The rows hold 8 crystals of space group R3m. Their maximum atomic spin moment and volume per atom are calculated values, obtained with PBEsol in SIESTA.

```
crystal    max. spin moment of an atom (μB)  volume per atom (Å³)
MnHgTe2                                 4.7                32.567
AlFeAs2O6                               4.0                12.021
AlFeAs2S6                               2.1                20.708
MgMnTe2                                 4.7                32.290
AlWMo3S8                                0.0                17.386
CrAgTe2                                 3.1                25.458
MnCdS2                                  4.6                22.991
MnCdSe2                                 4.7                26.560
```

Where the maximum atomic spin moment is larger, the volume per atom is mostly larger too. AlFeAs2O6 breaks the tendency. With 4.0 μB, its maximum atomic spin moment is larger than the 2.1 μB of AlFeAs2S6. Its volume per atom of 12.021 Å³ is smaller than the 20.708 Å³ of AlFeAs2S6. The crystals that contain manganese, 4 of them, have a mean maximum atomic spin moment of 4.7 μB. For those that do not, it is 2.3 μB.